Using UPET 0.3.1 at the PET-OMat-S level, I obtained the density and volume per atom of 16 crystals of space group P4/mmm, as listed below. Unlike the other columns, the mean atomic mass comes from the formula and not from any calculation.

| crystal | density (g/cm³) | volume per atom (Å³) | mean atomic mass (u) |
|---|---|---|---|
| Sr2TaBiO6 | 7.0 | 15.68 | 66.12 |
| InFePd6 | 10.8 | 15.55 | 101.15 |
| ZrHfSe4 | 6.8 | 23.78 | 97.60 |
| Sr2ZrTiO6 | 5.1 | 13.39 | 41.03 |
| Fe7NiN2 | 7.3 | 10.86 | 47.76 |
| LiMgAg2 | 5.9 | 17.49 | 61.75 |
| Ti3Cu2Mo | 6.7 | 15.04 | 61.11 |
| Al3Ni2Rh | 6.6 | 12.56 | 50.21 |
| DyGa5Co | 7.8 | 17.40 | 81.44 |
| CsRbSn2Cl6 | 3.1 | 35.51 | 66.85 |
| La2ScTiO6 | 6.0 | 12.97 | 46.66 |
| TiVCo4Sn2 | 8.6 | 13.85 | 71.50 |
| CdPbO2 | 9.1 | 16.04 | 87.90 |
| CsYCr2O6 | 5.8 | 12.06 | 42.18 |
| Co6WMo | 11.4 | 11.53 | 79.17 |
| Ca2TaBiO6 | 6.2 | 15.28 | 56.61 |

Among these crystals, the density of Co6WMo is highest, at 11.4 g/cm³, while that of CsRbSn2Cl6 is lowest, at 3.1 g/cm³. Crystals with a higher mean atomic mass mostly have a higher density as well. I note an exception in CsRbSn2Cl6 and Fe7NiN2: CsRbSn2Cl6 has the higher mean atomic mass (66.85 u, against 47.76 u for Fe7NiN2), while its density of 3.1 g/cm³ is lower than the 7.3 g/cm³ of Fe7NiN2. I find CsRbSn2Cl6 less dense than Fe7NiN2 despite its heavier atoms. This follows from the room each atom occupies, 35.51 Å³ in CsRbSn2Cl6 against 10.86 Å³ in Fe7NiN2. Split into two groups, the table gives a mean density of 9.3 g/cm³ for the 3 crystals that contain cobalt and 6.6 g/cm³ for all others. Nearly the same mean atomic mass does not mean the same density here: Sr2TaBiO6 has 66.12 u and 7.0 g/cm³, CsRbSn2Cl6 has 66.85 u and 3.1 g/cm³.